None of the values in this table are measured. The mean nearest-neighbour distance and formation energy of these 14 crystals that contain tin come from SevenNet-l3i5 calculations carried out in SevenNet 0.13.0. Unlike the other columns, the mean atomic mass needs no calculation, since the formula alone fixes it. Calculations of this kind do not show whether all of these crystals can be made. Some of them exist only on paper.

| crystal | mean nearest-neighbour distance (Å) | mean atomic mass (u) | formation energy (eV/atom) |
|---|---|---|---|
| Co3Ni3Sn4Te3S (Cm) | 2.423 | 88.76 | -0.20 |
| Mg2GeSnO6 (Pm) | 1.930 | 33.59 | -1.91 |
| Ge2SnTe3 (P-3m1) | 3.048 | 107.80 | -0.14 |
| MgZn4SnO6 (Cm) | 2.012 | 41.71 | -1.51 |
| Ni2Cu3Pd4Sn3 (P3m1) | 2.617 | 90.82 | -0.24 |
| Si3Sn5 (P-43m) | 2.659 | 84.73 | 0.14 |
| CaSnF4 (R-3m) | 2.411 | 39.13 | -3.10 |
| Si3Ge3Sn2 (Cm) | 2.455 | 67.45 | 0.08 |
| AgSnF6 (P-1) | 2.023 | 42.57 | -2.00 |
| GeSn2C (Cm) | 2.352 | 80.52 | 0.55 |
| CeAuSn (P6_3mc) | 2.944 | 151.93 | -0.72 |
| SnO2 (P6_3/mmc) | 1.936 | 50.24 | -1.21 |
| HfSnO4 (Pnc2) | 2.051 | 60.20 | -2.57 |
| ZnSnN2 (Pna2_1) | 2.075 | 53.03 | 0.00 |

If we sort the table by mean nearest-neighbour distance, Ge2SnTe3 comes out on top with 3.048 Å and Mg2GeSnO6 at the bottom with 1.930 Å. On the whole, mean nearest-neighbour distance and mean atomic mass move in the same direction here. Crystals with a larger mean nearest-neighbour distance mostly show a higher mean atomic mass. The tendency does not hold everywhere. Take CaSnF4 and SnO2: CaSnF4 has the larger mean nearest-neighbour distance, 2.411 Å against 1.936 Å, but its mean atomic mass of 39.13 u is lower than the 50.24 u of SnO2. The mean nearest-neighbour distance hardly differs between Co3Ni3Sn4Te3S (2.423 Å) and CaSnF4 (2.411 Å). The mean atomic mass, on the other hand, does: 88.76 u against 39.13 u.